Table of band gap and mean nearest-neighbour distance, sheets that contain hafnium

For 15 sheets that contain hafnium, the band gap and mean nearest-neighbour distance were calculated in Quantum ESPRESSO with PBEsol. The results are tabulated here.

| crystal | band gap (eV) | mean nearest-neighbour distance (Å) |
|---|---|---|
| HfS3 | 0.97 | 2.331 |
| HfNbS4 | 0.00 | 2.478 |
| SrHfTe6 | 0.00 | 3.049 |
| ZrHfSn2Se8 | 0.00 | 2.679 |
| HfNbSe4 | 0.00 | 2.607 |
| SrHfS6 | 0.00 | 2.604 |
| ZrHf3S12 | 0.96 | 2.331 |
| HfTiSe2S2 | 0.00 | 2.488 |
| SrHfSe6 | 0.00 | 2.770 |
| HfSnO3 | 3.48 | 2.096 |
| Hf2IBrN2 | 1.02 | 2.410 |
| HfNbTe4 | 0.00 | 2.812 |
| Hf2BrN2F | 2.46 | 2.273 |
| Hf2VSe6 | 0.00 | 2.570 |
| Hf3Se5S | 0.84 | 2.623 |

For SrHfTe6 the mean nearest-neighbour distance is 3.049 Å, the largest mean nearest-neighbour distance listed. For HfSnO3 it is 2.096 Å, the smallest mean nearest-neighbour distance listed. A larger band gap mostly goes with a smaller mean nearest-neighbour distance in this table. One case against the trend: for Hf3Se5S the band gap is 0.84 eV and the mean nearest-neighbour distance is 2.623 Å, for HfNbS4 the band gap is 0.00 eV and the mean nearest-neighbour distance is 2.478 Å. The larger band gap here comes with the larger mean nearest-neighbour distance.